For each of 6 crystals that contain calcium, the table gives the volume per atom, formation energy and band gap as calculated with RPBE in VASP 6.6.1.

| crystal | structure | volume per atom (Å³) | formation energy (eV/atom) | band gap (eV) |
|---|---|---|---|---|
| BaCa2PbO | P4/mmm | 28.5 | -1.29 | 0.000 |
| BaCa2PbSe | P4/mmm | 40.1 | -0.85 | 0.000 |
| CaCd | CsCl type | 30.2 | -0.35 | 0.000 |
| CaTiAl2O6 | I-42m | 10.1 | -2.63 | 1.325 |
| CaTe | rock salt | 34.2 | -1.63 | 1.755 |
| SrCaTi2O6 | Fm-3m | 12.3 | -2.92 | 1.792 |

- Where the formation energy is higher, the volume per atom is mostly larger too.
- BaCa2PbO and CaTe run against this: BaCa2PbO has the higher formation energy (-1.29 eV/atom against -1.63 eV/atom), yet its volume per atom is smaller, 28.5 Å³ against 34.2 Å³.
- The largest volume per atom belongs to BaCa2PbSe and the smallest volume per atom to CaTiAl2O6.